## Table of formation energy, density, shear modulus and volume per atom for crystals that contain niobium

The table below lists the formation energy, density, shear modulus and volume per atom of 17 crystals that contain niobium, all calculated with PET-MAD-S 1.6 in UPET.

```
crystal            formation energy (eV/atom)  density (g/cm³)  shear modulus (GPa)  volume per atom (Å³)
NbMoCN (R3m)                           -0.570              8.2                   89                 10.83
TaNbVN3 (P-6m2)                        -1.334             10.0                  229                 10.13
Nb2Mo (P-3m1)                          -0.040              9.0                   38                 17.30
Nb3Mo (Fm-3m)                          -0.033              8.9                   30                 17.47
NbAlRu (Amm2)                          -0.408              7.9                   72                 15.46
TaNbBi2 (Imm2)                          0.349             12.5                   65                 22.93
Ta3Nb3CN2 (P3)                         -0.938             11.7                  102                 13.56
Ti2NbRu4Mo (Pmmm)                      -0.427              9.6                   66                 14.95
Ta4NbMoC6 (Cm)                         -0.598             12.4                  138                 11.03
HfNbMo2 (P2/m)                         -0.001             11.0                   61                 17.48
NbW6 (Fmmm)                            -0.016             17.5                  110                 16.22
Nb2VCN2 (C2)                           -1.029              7.4                  198                 10.40
HfNb (Cm)                               0.071             11.2                   29                 20.20
Nb2WMo (Cmm2)                          -0.031             11.4                   64                 16.97
Nb4AsP3 (C2)                           -1.022              6.8                   97                 16.38
TiNbGe4 (F222)                         -0.375              7.5                   91                 15.94
TaNbMo2 (Heusler)                      -0.154             11.5                   73                 16.81
```

Of the crystals in the table, TaNbVN3 has the highest shear modulus (229 GPa) and HfNb the lowest shear modulus (29 GPa). As a rough guide, the crystals whose shear modulus is higher are mostly the ones whose volume per atom is smaller.

An example that does not fit is NbW6, whose shear modulus of 110 GPa is higher than the 89 GPa of NbMoCN, while its volume per atom, at 16.22 Å³, is larger than the 10.83 Å³ of NbMoCN. A similar shear modulus does not guarantee a similar volume per atom. TaNbBi2 and Nb2WMo sit at 65 GPa and 64 GPa, yet their volume per atom values are 22.93 Å³ and 16.97 Å³.